## The minimum direct gaps of crystals of three elements from calculation

Using GPAW 26.7.0, I obtained the minimum direct gaps of 9 crystals of three elements at the HSE06@PBE level. These calculated values are listed in the table. For the geometries, I used structures relaxed beforehand with a different method, PBE+D3(BJ). The mean atomic mass follows from the formula and does not depend on the calculations.

```
crystal,minimum direct gap (eV),mean atomic mass (u)
LiH2N (P4_2/ncm),4.880,5.7
Li5PH2 (P4/mmm),1.290,8.5
AlB2N3 (Amm2),4.034,15.1
AlBP2 (P-6m2),1.583,24.9
SnP2S6 (R3),2.246,41.4
TaSbF8 (Cmmm),4.130,45.5
MgCdCl4 (P2/m),5.164,46.4
Rb3HI2 (P4/mmm),4.245,85.2
WTeS (P6_3mc),2.034,114.5
```

In this table I find no clear relation between the minimum direct gap and the mean atomic mass. Of the crystals in the table, MgCdCl4 has the largest minimum direct gap, 5.164 eV, and Li5PH2 has the smallest, 1.290 eV. Of the crystals in the table, 3 contain phosphorus. Their minimum direct gap averages 1.706 eV, against 4.081 eV for all others.